For 13 point defects in crystals that contain bismuth, the table gives the change in volume per atom and distance to the site's neighbours as calculated with PET-OMat-S+D3(BJ) in UPET 0.3.1.

| crystal | crystal structure | defect | change in volume (%) | mean distance to neighbours (Å) |
|---|---|---|---|---|
| InBi3Se3S3 | Cm | I-doped, cell of 30 atoms | 1.838 | 3.259 |
| NaBiCl2F2 | P4mm | Se-doped, cell of 24 atoms | 0.829 | 3.142 |
| Bi2Se3 | R-3m | Cl-doped, cell of 35 atoms | 0.560 | 3.143 |
| Bi2TeI | R-3m | 12.5% Br | 0.067 | 3.028 |
| BiSb3Te5Se | R3m | Pb-doped, cell of 40 atoms | −0.423 | 3.172 |
| YPtBi | half-Heusler | 12.5% Cu | −0.485 | 2.862 |
| Mg6BiSbAs2 | Fmm2 | Si-doped, cell of 50 atoms | −0.509 | 2.603 |
| NbZn2BiN4 | Pm | Sn-doped, −0.75% biaxial strain in the (010) plane, cell of 32 atoms | −1.048 | 2.187 |
| Bi2Te3 | R-3m | Ge-doped, cell of 35 atoms | −1.195 | 3.085 |
| BiSbSe2I2 | Pmn2_1 | P-doped, cell of 24 atoms | −1.225 | 2.649 |
| InBi3Se6 | Cm | Si-doped, cell of 30 atoms | −1.707 | 2.831 |
| BiSbTeSe2 | Cm | P-doped, cell of 30 atoms | −2.144 | 2.732 |
| NaBiF4 | R-3m | Cd-doped, cell of 24 atoms | −5.801 | 2.401 |

Crystals with a larger change in volume per atom mostly have a larger distance to the site's neighbours as well. Compare Sn-doped NbZn2BiN4 and P-doped BiSbTeSe2: the change in volume per atom of Sn-doped NbZn2BiN4 is larger (−1.048 % against −2.144 %), but its distance to the site's neighbours is smaller (2.187 Å against 2.732 Å). At 1.838 %, the change in volume per atom of I-doped InBi3Se3S3 is the largest in the table. At −5.801 %, that of Cd-doped NaBiF4 is the smallest.